### Density, lattice parameter c and volume per atom computed for a set of crystals of space group Pbam

The table lists 6 crystals of space group Pbam with their density, lattice parameter c and volume per atom. We calculated these values with rigid-ion Morse, using LAMMPS.

```
crystal,density (g/cm³),c (Å),volume per atom (Å³)
Sr2ZrO4,5.076,3.32,15.4
Ca2SnO4,4.737,3.22,13.2
Zn2SnO4,6.549,3.18,11.4
Mg2SnO4,4.913,3.09,11.2
Mg2SiO4,3.564,2.87,9.4
Zn2SiO4,5.763,2.84,9.2
```

The lattice parameter c and the volume per atom order these crystals identically. Among these crystals, the lattice parameter c is largest for Sr2ZrO4 (3.32 Å). It is smallest for Zn2SiO4 (2.84 Å).